**Point defects in crystals that contain sulfur and their calculated distance to the site's neighbours, density of states near the Fermi level, substitution energy and change in volume per atom**

Calculations with VASP at the PBE+D3(BJ) level supply the distance to the site's neighbours, density of states near the Fermi level, substitution energy and change in volume per atom of the 13 point defects in crystals that contain sulfur assembled in the table.

```json
[
  {"crystal": "TaMoSe2S2", "crystal structure": "P-6m2", "defect": "In-doped, cell of 24 atoms", "mean distance to neighbours (Å)": 2.60, "DOS within 0.4 eV of the Fermi level (states/eV per atom)": 0.591, "substitution energy (eV)": 4.128, "change in volume (%)": 3.910},
  {"crystal": "TiMoSeS3", "crystal structure": "P3m1", "defect": "Bi-doped, cell of 24 atoms", "mean distance to neighbours (Å)": 2.74, "DOS within 0.4 eV of the Fermi level (states/eV per atom)": 0.308, "substitution energy (eV)": 4.740, "change in volume (%)": 3.859},
  {"crystal": "LiTi3S6", "crystal structure": "P-3m1", "defect": "Pb-doped, cell of 30 atoms", "mean distance to neighbours (Å)": 2.67, "DOS within 0.4 eV of the Fermi level (states/eV per atom)": 0.433, "substitution energy (eV)": 4.961, "change in volume (%)": 3.810},
  {"crystal": "TaWS4", "crystal structure": "P-6m2", "defect": "In-doped, cell of 24 atoms", "mean distance to neighbours (Å)": 2.57, "DOS within 0.4 eV of the Fermi level (states/eV per atom)": 0.235, "substitution energy (eV)": 4.237, "change in volume (%)": 2.168},
  {"crystal": "Sn2TeSeS2", "crystal structure": "P3m1", "defect": "Sb-doped, −2% biaxial strain in the (0001) plane, cell of 24 atoms", "mean distance to neighbours (Å)": 2.96, "DOS within 0.4 eV of the Fermi level (states/eV per atom)": 0.299, "substitution energy (eV)": 0.079, "change in volume (%)": 2.162},
  {"crystal": "TiMoSe2S2", "crystal structure": "P-6m2", "defect": "Sc-doped, cell of 24 atoms", "mean distance to neighbours (Å)": 2.51, "DOS within 0.4 eV of the Fermi level (states/eV per atom)": 0.209, "substitution energy (eV)": -0.110, "change in volume (%)": 1.285},
  {"crystal": "Re2SeS3", "crystal structure": "Pm", "defect": "Cl-doped, cell of 24 atoms", "mean distance to neighbours (Å)": 2.78, "DOS within 0.4 eV of the Fermi level (states/eV per atom)": 0.332, "substitution energy (eV)": 0.595, "change in volume (%)": 1.007},
  {"crystal": "Nb2Se3S", "crystal structure": "P3m1", "defect": "As-doped, cell of 24 atoms", "mean distance to neighbours (Å)": 2.56, "DOS within 0.4 eV of the Fermi level (states/eV per atom)": 0.659, "substitution energy (eV)": 1.930, "change in volume (%)": 0.727},
  {"crystal": "HfW3S8", "crystal structure": "P-6m2", "defect": "Nb-doped, cell of 36 atoms", "mean distance to neighbours (Å)": 2.46, "DOS within 0.4 eV of the Fermi level (states/eV per atom)": 0.200, "substitution energy (eV)": -0.892, "change in volume (%)": 0.497},
  {"crystal": "TaMoS4", "crystal structure": "P-6m2", "defect": "W-doped, cell of 24 atoms", "mean distance to neighbours (Å)": 2.41, "DOS within 0.4 eV of the Fermi level (states/eV per atom)": 0.330, "substitution energy (eV)": 0.151, "change in volume (%)": 0.108},
  {"crystal": "Hf2Te2SeS", "crystal structure": "P3m1", "defect": "Zr-doped, cell of 36 atoms", "mean distance to neighbours (Å)": 2.87, "DOS within 0.4 eV of the Fermi level (states/eV per atom)": 0.230, "substitution energy (eV)": -0.193, "change in volume (%)": 0.021},
  {"crystal": "TiWTe2S2", "crystal structure": "P-6m2", "defect": "Sb-doped, cell of 24 atoms", "mean distance to neighbours (Å)": 2.87, "DOS within 0.4 eV of the Fermi level (states/eV per atom)": 0.450, "substitution energy (eV)": 0.324, "change in volume (%)": -0.160},
  {"crystal": "TaBiS4", "crystal structure": "P-6m2", "defect": "Ge-doped, cell of 24 atoms", "mean distance to neighbours (Å)": 2.45, "DOS within 0.4 eV of the Fermi level (states/eV per atom)": 0.602, "substitution energy (eV)": -0.590, "change in volume (%)": -2.370}
]
```

In most of these crystals a larger change in volume per atom is matched by a higher substitution energy, although this holds as a tendency rather than a rule. One pair that goes against it is Sb-doped Sn2TeSeS2 and As-doped Nb2Se3S. Although Sb-doped Sn2TeSeS2 has the larger change in volume per atom, 2.162 % compared with 0.727 %, its substitution energy of 0.079 eV is lower than the 1.930 eV of As-doped Nb2Se3S. Another case runs against the tendency. Although the change in volume per atom of Sc-doped TiMoSe2S2 (1.285 %) is larger than that of Sb-doped TiWTe2S2 (-0.160 %), its substitution energy, at -0.110 eV, is lower than the 0.324 eV found for Sb-doped TiWTe2S2. The energies of the defects, all of which are neutral, are given for the exchange of atoms with the pure elements.